# Computed band gap and ionisation energy for films with (11-20) faces

What we had here were 10 films with (11-20) faces, and for each of them we calculated the band gap and ionisation energy with optB88-vdW, using CP2K 2026.2. The structures we used had already been relaxed with PBE, a different method from the one used here.

| crystal | crystal structure | film | band gap (eV) | ionisation energy (eV) |
|---|---|---|---|---|
| Ge2SnTeSe2(11-20) | P3m1 | 4.2 Å | 1.0 | 5.11 |
| B2PN(11-20) | P3m1 | 4.3 Å | 0.4 | 5.69 |
| SiGe3(11-20) | P3m1 | 6.0 Å, H-capped | 2.0 | 5.28 |
| Al3As2P(11-20) | P3m1 | 6.0 Å | 0.4 | 5.62 |
| Pb2SeS(11-20) | R-3m | 4.3 Å | 1.7 | 4.92 |
| Cu3AuSO(11-20) | R3m | 9.8 Å | 0.8 | 5.47 |
| AlGaIn2N4(11-20) | P3m1 | 8.4 Å | 0.7 | 5.59 |
| Al4GaSbAs4(11-20) | R3m | 4.1 Å | 1.8 | 5.48 |
| NaYS2(11-20) | R-3m | 6.0 Å | 1.6 | 4.75 |
| Ga2PN(11-20) | R3m | 3.6 Å | 2.2 | 5.88 |

Between band gap and ionisation energy we found no clear relation in this table.